# Results for crystals of space group Immm that contain boron: density, formation energy and volume per atom

This table covers 8 crystals of space group Immm that contain boron. The density, formation energy and volume per atom shown for each were computed with SevenNet-0, and the runs were done in SevenNet.

```
crystal   density (g/cm³)  formation energy (eV/atom)  volume per atom (Å³)
ScHfB4                7.4                       -0.95                 9.989
Fe2MoB4               7.1                       -0.45                 8.337
TiNbB4                5.6                       -0.94                 9.028
YZrB4                 5.6                       -0.78                11.081
CrMo2B12              5.0                       -0.24                 8.296
Cr2MoB12              4.7                       -0.29                 7.837
CrB4                  4.2                       -0.37                 7.443
YSc2B2N5              4.2                       -0.54                10.705
```

The formation energy is highest for CrMo2B12, with -0.24 eV/atom, and lowest for ScHfB4, with -0.95 eV/atom. The formation energy and the volume per atom tend to move in opposite directions, so a higher formation energy usually comes with a smaller volume per atom. Compare YZrB4 and ScHfB4. The formation energy is higher for YZrB4 (-0.78 eV/atom against -0.95 eV/atom), but the volume per atom of YZrB4 is larger (11.081 Å³ against 9.989 Å³), contrary to the trend. A second exception is CrMo2B12 against CrB4: CrMo2B12 has the higher formation energy (-0.24 eV/atom against -0.37 eV/atom), yet its volume per atom of 8.296 Å³ is larger than the 7.443 Å³ of CrB4.